**Summary of density of states near the Fermi level, defect formation energy and outward shift of the neighbours for point defects in crystals that contain selenium**

Listed are 7 point defects in crystals that contain selenium with their density of states near the Fermi level, defect formation energy and outward shift of the neighbours, as calculated by optB88-vdW in CP2K 2026.2.

```json
[
  {"crystal": "NbWTeSe3", "crystal structure": "P3m1", "defect": "W vacancy, cell of 23 atoms", "DOS within 0.4 eV of the Fermi level (states/eV per atom)": 0.6, "defect formation energy (eV)": 2.6, "mean outward shift of neighbours (Å)": 0.02},
  {"crystal": "HfTaSe4", "crystal structure": "P-3m1", "defect": "Hf vacancy, cell of 23 atoms", "DOS within 0.4 eV of the Fermi level (states/eV per atom)": 0.6, "defect formation energy (eV)": 6.6, "mean outward shift of neighbours (Å)": -0.01},
  {"crystal": "Zr2HfTaSe8", "crystal structure": "P2/m", "defect": "Se vacancy (next to 2 Hf and 1 Zr), cell of 23 atoms", "DOS within 0.4 eV of the Fermi level (states/eV per atom)": 0.5, "defect formation energy (eV)": 3.8, "mean outward shift of neighbours (Å)": 0.02},
  {"crystal": "TaMoSe2S2", "crystal structure": "P-6m2", "defect": "Se vacancy, cell of 23 atoms", "DOS within 0.4 eV of the Fermi level (states/eV per atom)": 0.5, "defect formation energy (eV)": 2.9, "mean outward shift of neighbours (Å)": -0.05},
  {"crystal": "Pt3Se4S2", "crystal structure": "P3m1", "defect": "Pt vacancy (site 3 of 3), cell of 35 atoms", "DOS within 0.4 eV of the Fermi level (states/eV per atom)": 0.4, "defect formation energy (eV)": 3.5, "mean outward shift of neighbours (Å)": 0.05},
  {"crystal": "TaWSe3S", "crystal structure": "P3m1", "defect": "Se-on-S antisite, cell of 24 atoms", "DOS within 0.4 eV of the Fermi level (states/eV per atom)": 0.4, "defect formation energy (eV)": 0.6, "mean outward shift of neighbours (Å)": 0.04},
  {"crystal": "NbW2MoSe8", "crystal structure": "P-6m2", "defect": "Se-on-W antisite, cell of 36 atoms", "DOS within 0.4 eV of the Fermi level (states/eV per atom)": 0.3, "defect formation energy (eV)": 4.2, "mean outward shift of neighbours (Å)": 0.16}
]
```

For the Se-on-W antisite in NbW2MoSe8, an outward shift of the neighbours of 0.16 Å is obtained, the largest in the table. The smallest, -0.05 Å, is obtained for the Se vacancy in TaMoSe2S2. Crystals with a higher density of states near the Fermi level tend to have a smaller outward shift of the neighbours, though not without exceptions. One departure from this is found for the W vacancy in NbWTeSe3 compared with the Se vacancy in TaMoSe2S2. The density of states near the Fermi level is higher for the W vacancy in NbWTeSe3 (0.6 states/eV per atom against 0.5 states/eV per atom), but the outward shift of the neighbours is larger (0.02 Å against -0.05 Å). A mean outward shift of the neighbours of 0.00 Å is obtained for the 4 crystals that contain tantalum, compared with 0.08 Å for the rest. The energies listed are for neutral defects, with the pure elements as the source and sink of atoms.